rSCAN calculations in GPAW supplied the volumes per atom of the 7 crystals of two elements in the following table. Unlike the other quantities, the mean atomic mass requires no calculation beyond the formula.

| crystal | structure | volume per atom (Å³) | mean atomic mass (u) |
|---|---|---|---|
| PtBi | NiAs type | 23.1 | 202 |
| TaGe | P6_3/mmc | 21.8 | 127 |
| SiSn | I-4m2 | 21.4 | 73 |
| TiIn | P4/mmm | 18.8 | 81 |
| TaW3 | Fm-3m | 16.3 | 183 |
| ZrCo2 | cubic Laves | 13.3 | 70 |
| ScC | rock salt | 12.7 | 28 |

PtBi shows the largest volume per atom in the table (23.1 Å³), ScC the smallest (12.7 Å³). The volume per atom and the mean atomic mass broadly go together: crystals whose volume per atom is larger mostly have a higher mean atomic mass. An exception is SiSn: its volume per atom is larger than that of TaW3 (21.4 Å³ against 16.3 Å³), yet its mean atomic mass is lower (73 u against 183 u).